# Crystals of three elements compared by Young's modulus and elastic constant C13

Below are 13 crystals of three elements with their Young's modulus and elastic constant C13. The values come from PET-OMAD-S calculations in UPET.

```
crystal,structure,Young's modulus (GPa),C13 (GPa)
GeSnS4,I-4,25,18
BaSrSi4,I-4m2,79,25
In5Sb4As,R3m,53,26
SrCd2Ge2,I4/mmm,47,42
MgHgSe2,P-4m2,37,42
Cd4TeS3,R-3m,78,55
AlGa5N6,P3m1,263,91
Y3InN4,I4/mmm,249,92
Ga3AlN4,P3m1,264,92
Y2GaN3,P-3m1,109,95
Ta3SiGe2,P-3m1,130,143
TiTa2N,P4/nmm,184,161
WMo2N3,P-3m1,516,238
```

The highest Young's modulus belongs to WMo2N3 (516 GPa) and the lowest to GeSnS4 (25 GPa). The elastic constant C13 and the Young's modulus tend to rise together. Compare Y2GaN3 with AlGa5N6: the elastic constant C13 is 95 GPa and 91 GPa respectively, so Y2GaN3 has the higher elastic constant C13, yet its Young's modulus is lower (109 GPa against 263 GPa). Likewise, TiTa2N and Ga3AlN4 do not follow the pattern. TiTa2N has the higher elastic constant C13, 161 GPa against 92 GPa. Its Young's modulus, however, is lower than the one obtained for Ga3AlN4: 184 GPa compared with 264 GPa. Crystals that contain nitrogen (6 of them) have an average Young's modulus of 264 GPa, and the others one of 64 GPa.